**Crystals of space group Pm-3m and their Young's modulus, transverse speed of sound, longitudinal speed of sound and band gap**

For 19 crystals of space group Pm-3m, Young's modulus, transverse speed of sound, longitudinal speed of sound and band gap were calculated with VASP at the PBEsol level, and the results are collected below.

```
crystal   Young's modulus (GPa)  transverse speed of sound (km/s)  longitudinal speed of sound (km/s)  band gap (eV)
ScAl3N4                   461.3                              6.89                                11.0          1.938
Li4H3Cl                    71.1                              5.00                                 7.9          3.890
Ca4S3O                    113.2                              4.11                                 6.9          2.112
Ca4SeO3                   140.0                              4.07                                 6.7          2.593
Hf3MoC4                   477.2                              4.02                                 6.7          0.000
Sc3ZnC                    130.5                              3.58                                 6.5          0.000
Y4SbP3                    132.8                              3.29                                 5.6          0.000
Ca3MgSe4                   87.5                              3.00                                 5.1          1.162
Na3LiCl4                   41.5                              2.76                                 4.8          5.195
LaRh3B                    191.2                              2.67                                 5.3          0.000
MgSn3S4                    83.7                              2.63                                 4.8          0.000
Ba3CaS4                    70.6                              2.63                                 4.6          2.054
K3BrO                      34.7                              2.34                                 4.0          0.901
Na4Br3Cl                   32.5                              2.06                                 3.6          4.274
RbNa3Br4                   25.0                              1.75                                 3.2          3.657
Ba3PbTe4                   44.8                              1.73                                 3.1          1.127
Rb4ICl3                    18.4                              1.53                                 2.8          4.318
Cs3NaCl4                   18.9                              1.53                                 2.9          4.054
Cs4Cl3F                    18.9                              1.43                                 2.7          4.454
```

Looking across the table, Young's modulus tends to fall as band gap rises, although the trend is not strict. For ScAl3N4 and MgSn3S4, things go the other way: ScAl3N4 leads in band gap with 1.938 eV against 0.000 eV, but its Young's modulus is higher, at 461.3 GPa compared with 83.7 GPa.

Usually, PBEsol gives band gaps that are smaller than those measured.